**Change in volume per atom, distance to the site's neighbours and density of states near the Fermi level computed for a set of point defects in crystals that contain chromium**

What follows are 10 point defects in crystals that contain chromium with their change in volume per atom, distance to the site's neighbours and density of states near the Fermi level. Every value comes from our own r2SCAN calculations in VASP.

```
crystal  crystal structure                      defect  change in volume (%)  mean distance to neighbours (Å)  DOS within 0.4 eV of the Fermi level (states/eV per atom)
Cr3Ir                Pm-3n                      25% Co                  -2.5                             2.47                                                       1.24
TiCrN2              P4/mmm  Co-doped, cell of 32 atoms                  -0.1                             2.15                                                       0.26
Cr2GaC            P6_3/mmc                       25% N                   0.2                             1.94                                                       0.90
VCrWN3                P3m1                     16.7% C                   0.2                             2.10                                                       0.51
Cr3Si                Pm-3n                    12.5% Zn                   0.4                             2.52                                                       0.64
TiCr2          cubic Laves  Hf-doped, cell of 24 atoms                   1.3                             2.89                                                       0.61
CrS2                  Pa-3                    6.25% Cl                   1.4                             2.56                                                       0.18
Cr2AlC            P6_3/mmc                    12.5% In                   1.7                             2.78                                                       0.79
Cr                     bcc                    6.25% Ti                   2.2                             2.50                                                       0.59
Cr3Ga                Pm-3n                      25% Hg                   4.4                             2.67                                                       0.68
```

The highest density of states near the Fermi level belongs to Cr3Ir with 25% Co, with 1.24 states/eV per atom, and the lowest density of states near the Fermi level to CrS2 with 6.25% Cl, with 0.18 states/eV per atom. Do not look for a trend between the change in volume per atom and the density of states near the Fermi level here, because the table does not show one.